Crystals with the wurtzite structure: lattice parameter c and minimum optical phonon frequency

The values in this table are lattice parameter c and minimum optical phonon frequency for 9 crystals with the wurtzite structure, calculated in LAMMPS 22 Jul 2025 at the Stillinger-Weber level. The mean atomic mass in the table is not a calculated result. It follows directly from the formula.

| crystal | c (Å) | mean atomic mass (u) | min. optical phonon at Γ (cm⁻¹) |
|---|---|---|---|
| HgTe | 7.4592 | 164.1 | 38 |
| HgSe | 7.0251 | 139.8 | 45 |
| HgS | 6.7643 | 116.3 | 55 |
| ZnTe | 7.0449 | 96.5 | 59 |
| CdSe | 6.9859 | 95.7 | 74 |
| CdS | 6.7376 | 72.2 | 96 |
| ZnSe | 6.5458 | 72.2 | 77 |
| ZnS | 6.2428 | 48.7 | 85 |
| GaN | 5.2102 | 41.9 | 172 |

The mean atomic mass and the minimum optical phonon frequency broadly run in opposite directions here. A higher mean atomic mass usually means a lower minimum optical phonon frequency, though not in every case. An example that does not fit is CdS against ZnS: 72.2 u against 48.7 u in mean atomic mass, but 96 cm⁻¹ against 85 cm⁻¹ in minimum optical phonon frequency, so the minimum optical phonon frequency of CdS is higher. The minimum optical phonon frequency decreases step by step along ZnS 85 cm⁻¹, ZnSe 77 cm⁻¹, ZnTe 59 cm⁻¹, where one element goes down the group. Looking at the minimum optical phonon frequency, the range runs from 38 cm⁻¹ for HgTe up to 172 cm⁻¹ for GaN. The 3 crystals that contain mercury have a mean minimum optical phonon frequency of 46 cm⁻¹, while the rest average 94 cm⁻¹.